Table of formation energy, effective electron mass and effective hole mass for crystals that contain aluminium

The table lists formation energy, effective electron mass and effective hole mass for 9 crystals that contain aluminium. All values were calculated at the r2SCAN level with the unnamed plane-wave code.

| crystal | formation energy (eV/atom) | electron mass (mₑ) | hole mass (mₑ) |
|---|---|---|---|
| InAlN2 (P-6m2) | -0.46 | 0.162 | 0.6 |
| Al3Ga2As5 (R3m) | -0.56 | 0.100 | 0.2 |
| Mg2AlAuTe4 (I-42m) | -0.69 | 0.151 | 0.4 |
| Zn2AlAgSe3S (Cm) | -0.82 | 0.161 | 0.5 |
| Al3GaTe2S4 (Cm) | -0.97 | 0.400 | 1.7 |
| LiAl2AgS4 (I-4) | -1.22 | 0.300 | 1.6 |
| AlBiO3 (R32) | -2.01 | 0.599 | 0.9 |
| CaHfAl2O6 (R32) | -3.34 | 0.816 | 1.0 |
| LaLu3Al4O12 (Im-3m) | -3.45 | 0.489 | 0.8 |

A higher formation energy mostly goes with a smaller effective electron mass here. The tendency does not hold for InAlN2 compared with Mg2AlAuTe4. InAlN2 has the higher formation energy, -0.46 eV/atom against -0.69 eV/atom. Its effective electron mass of 0.162 mₑ is still larger than the 0.151 mₑ of Mg2AlAuTe4.

InAlN2 has the highest formation energy here (-0.46 eV/atom). LaLu3Al4O12 has the lowest (-3.45 eV/atom). Averaged over the 3 crystals that contain oxygen, the formation energy is -2.93 eV/atom. For the rest it is -0.79 eV/atom.